## Calculated density and lattice parameter a in crystals of space group P6_3mc

Calculated density and lattice parameter a are given here for 12 crystals of space group P6_3mc. The method is SCAN, and the program is VASP.

```
crystal  density (g/cm³)  a (Å)
WC                  13.0  3.124
TaC                 11.7  3.397
WSiC2                8.5  3.086
TaSiC2               8.0  3.193
HfSiC2               7.4  3.285
HfSi2C3              6.2  3.209
NbSiC2               4.9  3.223
ZrSiC2               4.5  3.304
Si2GeC3              4.2  3.132
KSnAs                4.1  4.130
TiSiC2               3.6  3.179
SiC                  3.2  3.074
```

At 13.0 g/cm³, WC has the highest density in the table. At the other end stands SiC, with 3.2 g/cm³. The density does not follow the lattice parameter a in any clear way here. Compare TaSiC2 and TiSiC2. Their lattice parameter a is almost equal: 3.193 Å and 3.179 Å. Their density is not: 8.0 g/cm³ and 3.6 g/cm³.